Band gaps for crystals of space group R-3m

I calculated the band gaps of 15 crystals of space group R-3m with r2SCAN, using VASP 6.6.1, and put the results in the table below. Before these calculations, the geometries had already been relaxed with rev-vdW-DF2. The mean atomic mass in the table is taken from the formula and is not a calculation result.

\begin{tabular}{lrr}
\hline
crystal & band gap (eV) & mean atomic mass (u) \\
\hline
Bi4Se3 & 0.00 & 153.3 \\
GePb & 0.00 & 139.9 \\
Nb4Se3 & 0.00 & 86.9 \\
InPbS & 0.00 & 118.0 \\
FeCl2 & 0.00 & 42.2 \\
CrPC & 0.00 & 31.7 \\
PdBr2 & 0.00 & 88.7 \\
SnSb2Te4 & 0.24 & 124.7 \\
PbSb2Te4 & 0.35 & 137.3 \\
PbBi2Te4 & 0.70 & 162.2 \\
NiI2 & 0.90 & 104.2 \\
CoCl2 & 1.46 & 43.3 \\
NiBr2 & 1.60 & 72.8 \\
NiCl2 & 2.15 & 43.2 \\
SrMgI4 & 2.41 & 103.3 \\
\hline
\end{tabular}

For these entries the mean atomic mass and the band gap look unrelated, at least without a clear trend one way or the other.